Results for crystals that contain titanium: shear modulus, formation energy and Poisson's ratio

For 14 crystals that contain titanium, the table lists shear modulus, formation energy and Poisson's ratio. These are calculated values, obtained with SevenNet-0 in SevenNet 0.13.0.

```json
[
  {"crystal": "TiNbCu2", "structure": "P4mm", "shear modulus (GPa)": 27.5, "formation energy (eV/atom)": -0.07, "Poisson's ratio": 0.42},
  {"crystal": "TiTaW2", "structure": "F-43m", "shear modulus (GPa)": 30.6, "formation energy (eV/atom)": -0.25, "Poisson's ratio": 0.44},
  {"crystal": "Hf2TiSi3C6", "structure": "P31m", "shear modulus (GPa)": 66.5, "formation energy (eV/atom)": -0.25, "Poisson's ratio": 0.34},
  {"crystal": "TiAl2Ag", "structure": "P4/mmm", "shear modulus (GPa)": 25.4, "formation energy (eV/atom)": -0.27, "Poisson's ratio": 0.37},
  {"crystal": "HfTiW2Si4", "structure": "Pmm2", "shear modulus (GPa)": 47.5, "formation energy (eV/atom)": -0.38, "Poisson's ratio": 0.39},
  {"crystal": "Hf2TiC3", "structure": "I4/mmm", "shear modulus (GPa)": 151.1, "formation energy (eV/atom)": -0.92, "Poisson's ratio": 0.26},
  {"crystal": "ZrTiNbN3", "structure": "Imm2", "shear modulus (GPa)": 92.5, "formation energy (eV/atom)": -1.48, "Poisson's ratio": 0.35},
  {"crystal": "TiRuPb2O6", "structure": "Fm-3m", "shear modulus (GPa)": 39.8, "formation energy (eV/atom)": -1.64, "Poisson's ratio": 0.39},
  {"crystal": "ZrTiN2", "structure": "P4/mmm", "shear modulus (GPa)": 115.0, "formation energy (eV/atom)": -1.69, "Poisson's ratio": 0.31},
  {"crystal": "Zr2HfTi3N6", "structure": "P3m1", "shear modulus (GPa)": 109.8, "formation energy (eV/atom)": -1.73, "Poisson's ratio": 0.32},
  {"crystal": "TiRuGe2O8", "structure": "Imm2", "shear modulus (GPa)": 89.3, "formation energy (eV/atom)": -1.79, "Poisson's ratio": 0.30},
  {"crystal": "BaNaTi2O6", "structure": "P4/mmm", "shear modulus (GPa)": 73.8, "formation energy (eV/atom)": -2.69, "Poisson's ratio": 0.30},
  {"crystal": "SrYTiB2O7", "structure": "R3", "shear modulus (GPa)": 6.8, "formation energy (eV/atom)": -2.86, "Poisson's ratio": 0.45},
  {"crystal": "Ba2TiTaO6", "structure": "Fm-3m", "shear modulus (GPa)": 79.7, "formation energy (eV/atom)": -3.07, "Poisson's ratio": 0.28}
]
```

If you compare two crystals, the one with the higher shear modulus usually has the lower Poisson's ratio. ZrTiNbN3 goes against this: its shear modulus is higher than that of BaNaTi2O6 (92.5 GPa against 73.8 GPa), yet its Poisson's ratio is higher (0.35 against 0.30). The shear modulus ranges from 6.8 GPa for SrYTiB2O7 up to 151.1 GPa for Hf2TiC3.

It is worth keeping in mind that some of these crystals exist only on paper, and calculations of this sort don't reveal which can be made.